This table holds density of states near the Fermi level and work function of 9 films with (001) faces. None of it is measured. I calculated everything with r2SCAN in GPAW 26.7.0. I relaxed all crystal structures with PBE before these calculations.

| crystal | crystal structure | film | DOS within 0.2 eV of the Fermi level (states/eV per atom) | work function (eV) |
|---|---|---|---|---|
| YAs(001) | rock salt | 17.5 Å | 0.053 | 4.09 |
| ZrC(001) | rock salt | 9.4 Å | 0.134 | 3.96 |
| NbC(001) | – | 11 Å, Nb at the surface | 0.349 | 3.63 |
| Al4Cu(001) | C2/m | 11.9 Å | 0.374 | 4.32 |
| Cu2Pt(001) | Immm | 11.9 Å | 0.454 | 4.47 |
| Te(001) | Pm-3m | 16.0 Å | 0.591 | 4.74 |
| InSb2(001) | – | 7 Å, Sb at the surface | 0.707 | 4.74 |
| Ta(001) | bcc | 10.0 Å | 0.821 | 3.78 |
| TiGe2(001) | Fddd | 8.8 Å | 0.868 | 3.92 |

Sorting by work function gives no clear order in the density of states near the Fermi level. For ZrC(001) and TiGe2(001) the work function is almost equal (3.96 eV, 3.92 eV). Their densities of states near the Fermi level differ clearly, 0.134 states/eV per atom and 0.868 states/eV per atom.